The table below lists the density of states near the Fermi level, net spin moment per atom and mean nearest-neighbour distance of 7 films with (001) faces. All values were calculated with PBEsol in the unnamed plane-wave code.

```
crystal             crystal structure                     film  DOS within 0.2 eV of the Fermi level (states/eV per atom)  net moment per atom (μB)  mean nearest-neighbour distance (Å)
CrB(001)                         Cmcm                    5.8 Å                                                       0.77                      0.27                               1.9271
Fe2MoB4(001)                     Immm                   12.5 Å                                                       0.51                      0.31                               1.9334
Mn2Fe3(001)                      C2/m                    4.4 Å                                                       1.28                      2.50                               2.3801
AlCo2Cu(001)                        –   8 Å, Al at the surface                                                       1.04                      0.58                               2.4080
FeCo2(001)                       Cmcm                   10.2 Å                                                       1.08                      1.91                               2.4112
Ni4Cu2Pt3(001)                      –  12 Å, Cu at the surface                                                       1.30                      0.35                               2.5317
Gd10Y5Au3Te12(001)                  –   9 Å, Gd at the surface                                                       1.76                      2.40                               2.9287
```

The net spin moment per atom ranges from 0.27 μB for CrB(001) to 2.50 μB for Mn2Fe3(001). Crystals with a larger net spin moment per atom tend to have a higher density of states near the Fermi level as well. The tendency does not hold for FeCo2(001) and Ni4Cu2Pt3(001): FeCo2(001) has the larger net spin moment per atom, 1.91 μB against 0.35 μB, but a lower density of states near the Fermi level, 1.08 states/eV per atom against 1.30 states/eV per atom.